The table below lists 13 point defects in crystals that contain silicon with their maximum gap near the Fermi level, outward shift of the neighbours and maximum shift of a host atom. All values were calculated with GFN1-xTB in tblite.

```
crystal   crystal structure                                                                                defect  max. gap near the Fermi level (eV)  mean outward shift of neighbours (Å)  max. shift of a host atom (Å)
Si2GeN4                 R3m                                     Si-on-Ge antisite (6-fold site), cell of 28 atoms                                 2.9                                −0.108                          0.116
SiGe                   Imm2                                     Si-on-Ge antisite (site 4 of 5), cell of 50 atoms                                 0.2                                −0.052                          0.055
Si4Ge5Sn                 Cm                                     Si-on-Ge antisite (site 3 of 5), cell of 30 atoms                                 0.3                                −0.048                          0.051
SiGe4                  R-3m                                     Si-on-Ge antisite (site 4 of 4), cell of 30 atoms                                 0.2                                −0.038                          0.039
SiGe3                  P3m1                           Si-on-Ge antisite (next to 3 Ge and 1 Si), cell of 36 atoms                                 0.2                                −0.030                          0.042
Si3Ge5                P-43m                                    Si-on-Ge antisite (next to 4 Ge), cell of 32 atoms                                 0.4                                −0.029                          0.029
SiGe2                  P3m1                                     Si-on-Ge antisite (site 3 of 8), cell of 36 atoms                                 0.3                                −0.025                          0.032
Si5Ge6Sn                 Pm                                     Ge-on-Si antisite (site 4 of 5), cell of 24 atoms                                 0.3                                 0.031                          0.049
Si4SnC5                 R3m                                     Sn-on-Si antisite (site 3 of 4), cell of 40 atoms                                 1.7                                 0.179                          0.181
Si3SnC4               P-43m                                                   Sn-on-Si antisite, cell of 64 atoms                                 2.0                                 0.204                          0.204
SiC                  P6_3mc  Si vacancy (site 2 of 2), +4.5% biaxial strain in the (0001) plane, cell of 31 atoms                                 1.8                                 0.313                          0.358
Si7SnC8                  Pm                                            Si vacancy (site 7 of 7), cell of 31 atoms                                 1.4                                 0.329                          0.490
Si5SnC6                  Cm                                            Si vacancy (site 1 of 5), cell of 23 atoms                                 2.4                                 0.454                          0.747
```

- Among the entries, 8 crystals contain germanium. Their maximum gap near the Fermi level averages 0.6 eV, and that of the other crystals 1.9 eV.
- On the whole, a larger maximum gap near the Fermi level tends to come with a larger maximum shift of a host atom.
- This does not hold for the Si-on-Ge antisite in Si3Ge5 and the Si-on-Ge antisite in SiGe. The maximum gap near the Fermi level of the Si-on-Ge antisite in Si3Ge5 is larger (0.4 eV against 0.2 eV), but its maximum shift of a host atom of 0.029 Å is smaller than the 0.055 Å of the Si-on-Ge antisite in SiGe.
- The Si-on-Ge antisite in Si2GeN4 and the Si vacancy in Si7SnC8 form a further exception: the Si-on-Ge antisite in Si2GeN4 has the larger maximum gap near the Fermi level of the two (2.9 eV against 1.4 eV), but its maximum shift of a host atom is smaller than that of the Si vacancy in Si7SnC8 (0.116 Å against 0.490 Å).